Here we compare 9 point defects in crystals that contain hafnium by their maximum gap near the Fermi level and defect formation energy. Every value comes from a PBE+D3(BJ) calculation in VASP.

```json
[
  {"crystal": "HfPtSe2S2", "crystal structure": "Pm", "defect": "Hf vacancy, cell of 23 atoms", "max. gap near the Fermi level (eV)": 0.323, "defect formation energy (eV)": 7.120},
  {"crystal": "HfS2", "crystal structure": "CdI2 type", "defect": "Li interstitial, −1% biaxial strain in the (0001) plane, cell of 28 atoms", "max. gap near the Fermi level (eV)": 0.857, "defect formation energy (eV)": -1.886},
  {"crystal": "Hf2Se3S", "crystal structure": "P3m1", "defect": "S-on-Hf antisite (next to 6 Se), cell of 24 atoms", "max. gap near the Fermi level (eV)": 0.324, "defect formation energy (eV)": 5.337},
  {"crystal": "HfSnS4", "crystal structure": "P-3m1", "defect": "Li interstitial, cell of 25 atoms", "max. gap near the Fermi level (eV)": 0.890, "defect formation energy (eV)": -1.836},
  {"crystal": "ZrHf3Se3S5", "crystal structure": "Cm", "defect": "Se-on-S antisite (site 2 of 5), cell of 24 atoms", "max. gap near the Fermi level (eV)": 0.347, "defect formation energy (eV)": 0.539},
  {"crystal": "ZrHfSeS3", "crystal structure": "P3m1", "defect": "Li interstitial, cell of 25 atoms", "max. gap near the Fermi level (eV)": 0.508, "defect formation energy (eV)": -1.912},
  {"crystal": "ZrHfBr8", "crystal structure": "P2", "defect": "Br vacancy (site 2 of 4), cell of 29 atoms", "max. gap near the Fermi level (eV)": 1.932, "defect formation energy (eV)": 2.928},
  {"crystal": "HfTiSn2S8", "crystal structure": "P3m1", "defect": "S vacancy (site 2 of 8), cell of 35 atoms", "max. gap near the Fermi level (eV)": 0.393, "defect formation energy (eV)": 1.724},
  {"crystal": "HfSeS", "crystal structure": "P3m1", "defect": "Hf vacancy (site 1 of 4), cell of 35 atoms", "max. gap near the Fermi level (eV)": 0.205, "defect formation energy (eV)": 7.266}
]
```

No crystal here has a defect formation energy above that of the Hf vacancy in HfSeS, 7.266 eV, and none falls below that of the Li interstitial in ZrHfSeS3, −1.912 eV. The table shows an opposing tendency: a higher defect formation energy usually goes with a smaller maximum gap near the Fermi level. The trend does not hold for the Br vacancy in ZrHfBr8 and the Li interstitial in ZrHfSeS3. The defect formation energy of the Br vacancy in ZrHfBr8 (2.928 eV) exceeds that of the Li interstitial in ZrHfSeS3 (−1.912 eV), while the maximum gap near the Fermi level of the Br vacancy in ZrHfBr8 (1.932 eV) is larger than the 0.508 eV of the Li interstitial in ZrHfSeS3. On average, the defect formation energy comes to 3.670 eV for the 5 crystals that contain selenium and to 0.232 eV for the rest. The defect energies apply to neutral defects and count atoms as exchanged with the pure elements.